**Crystals that contain ruthenium: density, volume per atom, density of states near the Fermi level and formation energy**

13 crystals that contain ruthenium were calculated with r2SCAN in the unnamed code. The table gives their density, volume per atom, density of states near the Fermi level and formation energy.

| crystal | density (g/cm³) | volume per atom (Å³) | DOS within 0.2 eV of the Fermi level (states/eV per atom) | formation energy (eV/atom) |
|---|---|---|---|---|
| TaCuRu2 (Heusler) | 13.096 | 14.158 | 1.276 | -0.13 |
| TiTaRhRu (P4mm) | 11.886 | 15.116 | 0.774 | -0.61 |
| CoRu2 (P-62m) | 11.623 | 12.433 | 1.164 | 0.20 |
| TiNb3Ru5W (Pm) | 10.994 | 15.342 | 0.581 | -0.32 |
| Pd2Ru3Si3Ge2 (Cmmm) | 9.168 | 13.503 | 0.286 | -0.27 |
| NbAlRu2 (P4/mmm) | 9.166 | 14.585 | 0.269 | -0.66 |
| Ru2AsSe (Pmm2) | 8.904 | 16.599 | 0.535 | 0.08 |
| Al5Ni2PtRu2 (P4/mmm) | 8.339 | 12.934 | 0.392 | -0.77 |
| Ba2TaRuO6 (Fm-3m) | 8.133 | 13.326 | 0.338 | -2.75 |
| Ba2HfRuO6 (P4/mmm) | 7.842 | 13.768 | 0.195 | -2.83 |
| ScGa2Ru (Heusler) | 7.758 | 15.276 | 0.401 | -0.57 |
| Ba2TiRuO6 (P4/mmm) | 6.785 | 12.715 | 0.144 | -2.71 |
| Ti3Ru (Cmcm) | 6.517 | 15.586 | 0.893 | -0.40 |

A higher formation energy tends to go with a higher density of states near the Fermi level in this set. Pd2Ru3Si3Ge2 and TiTaRhRu go against this: Pd2Ru3Si3Ge2 has the higher formation energy (-0.27 eV/atom against -0.61 eV/atom), yet its density of states near the Fermi level is lower, 0.286 states/eV per atom against 0.774 states/eV per atom. The formation energy ranges from -2.83 eV/atom for Ba2HfRuO6 to 0.20 eV/atom for CoRu2. Mean formation energy: -2.76 eV/atom for the 3 entries that contain barium, -0.35 eV/atom for the rest.